## Density, formation energy and volume per atom calculated for crystals that contain copper

In this example, 9 crystals that contain copper are compared. Their density, formation energy and volume per atom were calculated with PBEsol, using GPAW.

| crystal | structure | density (g/cm³) | formation energy (eV/atom) | volume per atom (Å³) |
|---|---|---|---|---|
| CuAuSnSb | P3m1 | 10.032 | -0.111 | 20.731 |
| Cu2HgSiTe3Se | Cc | 6.452 | -0.051 | 26.301 |
| BaCu2Se2 | I4/mmm | 6.761 | -0.880 | 20.746 |
| CuCl | P4/nmm | 4.291 | -0.389 | 19.153 |
| CuAuBi | P4/nmm | 13.255 | 0.050 | 19.605 |
| Ga2Cu2SeS3 | Pc | 4.745 | -0.572 | 19.323 |
| Cu2GePbSe4 | I-4 | 6.050 | -0.181 | 24.799 |
| MnCoCu3Pd3 | P-4m2 | 10.020 | 0.017 | 12.922 |
| CuPdSn2 | P-3m1 | 8.910 | -0.316 | 18.980 |

The highest density in the table is found for CuAuBi (13.255 g/cm³), and the lowest density for CuCl (4.291 g/cm³). As a rule, crystals with a higher density are seen to have a higher formation energy as well, although there are exceptions. An exception to this tendency is formed by BaCu2Se2 and CuCl. The density of BaCu2Se2 is higher (6.761 g/cm³ against 4.291 g/cm³), yet its formation energy (-0.880 eV/atom) is lower than that of CuCl (-0.389 eV/atom). For the 4 crystals that contain selenium, the density averages 6.002 g/cm³. The remaining crystals average 9.302 g/cm³.